The table lists the change in volume per atom, density of states near the Fermi level and distance to the site's neighbours of 11 point defects in crystals that contain titanium, calculated with LDA in GPAW.

```
crystal	crystal structure	defect	change in volume (%)	DOS within 0.4 eV of the Fermi level (states/eV per atom)	mean distance to neighbours (Å)
TiSi	Cmmm	25% Hf	5.949	0.60	2.7627
Ti3Au	Pm-3n	16.7% Hf	4.035	1.04	2.9474
TiNbCo4	F-43m	Au-doped, cell of 24 atoms	3.153	1.32	2.4467
TiTaSi2	P-6m2	25% Zr	2.763	0.52	2.8117
TiN	rock salt	12.5% Sc	1.913	0.39	2.1339
Ti2PtIrSi4	Pm	25% Hf, +1.5% biaxial strain in the (100) plane	1.653	0.44	2.8236
ZrTi3Nb2N6	P4/mmm	16.7% C	0.868	0.37	2.1301
TiMo3N4	P-3m1	6.25% B, +2% biaxial strain in the (0001) plane	0.396	0.38	2.1757
Y2Ti2SiGe	P4mm	Ga-doped, cell of 24 atoms	0.263	1.11	2.8464
ZrTiPb2	Pmma	25% W	-0.604	0.69	3.1252
TiPt2Se4S2	P3m1	25% As	-1.626	0.43	2.4524
```

Of all crystals listed, ZrTiPb2 with 25% W has the largest distance to the site's neighbours (3.1252 Å), while ZrTi3Nb2N6 with 16.7% C has the smallest distance to the site's neighbours (2.1301 Å). The distance to the site's neighbours mostly increases with the density of states near the Fermi level, so a higher density of states near the Fermi level usually means a larger distance to the site's neighbours.

The tendency does not hold for Au-doped TiNbCo4 and Ti2PtIrSi4 with 25% Hf. Although Au-doped TiNbCo4 has a higher density of states near the Fermi level, 1.32 states/eV per atom compared with 0.44 states/eV per atom, its distance to the site's neighbours of 2.4467 Å is smaller than the 2.8236 Å of Ti2PtIrSi4 with 25% Hf. Separating the 3 crystals that contain nitrogen from the rest gives mean distance to the site's neighbours values of 2.1466 Å and 2.7770 Å, respectively.